# Numerical results for crystals of three elements: band gap on the k-point mesh, formation energy and net spin moment per atom

Calculations with PBE+U in VASP gave the band gap on the k-point mesh, formation energy and net spin moment per atom of 15 crystals of three elements, which the table reports. A gap below 0.1 eV counts as zero.

```
crystal              gap on the k-point mesh (eV)  formation energy (eV/atom)  net moment per atom (μB)
RbCr3F10 (Pmma)                              2.30                      -2.951                       0.0
MgCo2O3 (Immm)                               0.24                      -1.660                       0.0
MgMnO2 (I4_1/amd)                            2.18                      -2.509                       0.0
Cr2Si2O7 (C2/m)                              3.06                      -2.777                       0.0
Rb6FeO4 (P6_3mc)                             0.65                      -1.278                       0.0
EuAuSn2 (Cmcm)                               0.00                      -0.554                       0.0
Na2NiF5 (C2/m)                               2.43                      -2.473                       0.0
Ba3Mn2O6 (R-3c)                              1.58                      -2.609                       0.2
Rb3Ni2F9 (P6_3/mmc)                          2.40                      -2.466                       0.4
Ta2Ni3O8 (P-1)                               3.31                      -2.391                       0.5
Li4Cr5O12 (P-3)                              0.00                      -2.088                       0.5
MgV2O4 (I4_1/a)                              1.81                      -2.727                       0.6
CoAuF3 (R-3c)                                0.35                      -1.526                       0.6
Mn2AgO4 (spinel)                             0.00                      -1.532                       1.0
Eu6Ir6P17 (I-43m)                            0.00                      -0.714                       1.4
```

In the table, the formation energy of EuAuSn2 (-0.554 eV/atom) is the highest, and that of RbCr3F10 (-2.951 eV/atom) the lowest. Ordering the crystals by formation energy shows that the band gap on the k-point mesh is generally smaller where the formation energy is higher. Compared with MgV2O4, Ta2Ni3O8 has a higher formation energy (-2.391 eV/atom against -2.727 eV/atom) but a band gap on the k-point mesh that is larger (3.31 eV against 1.81 eV). This pair runs against the tendency.